# Shear modulus, mean nearest-neighbour distance and maximum zone-centre phonon frequency without LO shift of crystals that contain iron

This table holds calculated shear modulus, mean nearest-neighbour distance and maximum zone-centre phonon frequency without LO shift for 16 crystals that contain iron. The method was SevenNet-0, and the program was SevenNet.

| crystal | shear modulus (GPa) | mean nearest-neighbour distance (Å) | max. phonon at Γ, no LO shift (cm⁻¹) |
|---|---|---|---|
| FeNi9Pt2 (Cmmm) | 55 | 2.48 | 252.04 |
| Ti4CrFe2Pt (R3m) | 29 | 2.56 | 247.04 |
| FeNi5O6 (C2/m) | 72 | 2.10 | 519.12 |
| Ti2FeCoSb2 (R3m) | 40 | 2.53 | 214.99 |
| Fe2SnPbO6 (P4/mmm) | 27 | 2.09 | 545.33 |
| MnFeB2 (Amm2) | 88 | 1.98 | 643.97 |
| Na2CdFeAs2 (P-4m2) | 10 | 2.79 | 174.86 |
| La3Al2FeO9 (P4/mmm) | 98 | 2.07 | 686.33 |
| MnFeCo6 (P4/mmm) | 56 | 2.47 | 220.70 |
| Ti4CrFe2Co (R3m) | 37 | 2.54 | 257.85 |
| Mn2FeSnC (P4/mmm) | 51 | 2.10 | 476.37 |
| Fe8CoNi3 (P-3m1) | 68 | 2.39 | 382.85 |
| Fe2CoPt (Pmmm) | 51 | 2.53 | 278.29 |
| FeNi6Cu (Cmmm) | 52 | 2.49 | 274.06 |
| ScFeO3 (R3c) | 68 | 2.00 | 668.58 |
| Fe2Co3Ni3 (P-4m2) | 48 | 2.50 | 249.33 |

Of all entries, La3Al2FeO9 has the highest shear modulus (98 GPa) and Na2CdFeAs2 the lowest (10 GPa). Where the mean nearest-neighbour distance is larger, the shear modulus is mostly lower. FeNi6Cu and Fe2SnPbO6 go against this tendency. The mean nearest-neighbour distance of FeNi6Cu is 2.49 Å and that of Fe2SnPbO6 is 2.09 Å, but the shear modulus of FeNi6Cu, 52 GPa, is higher than that of Fe2SnPbO6, 27 GPa.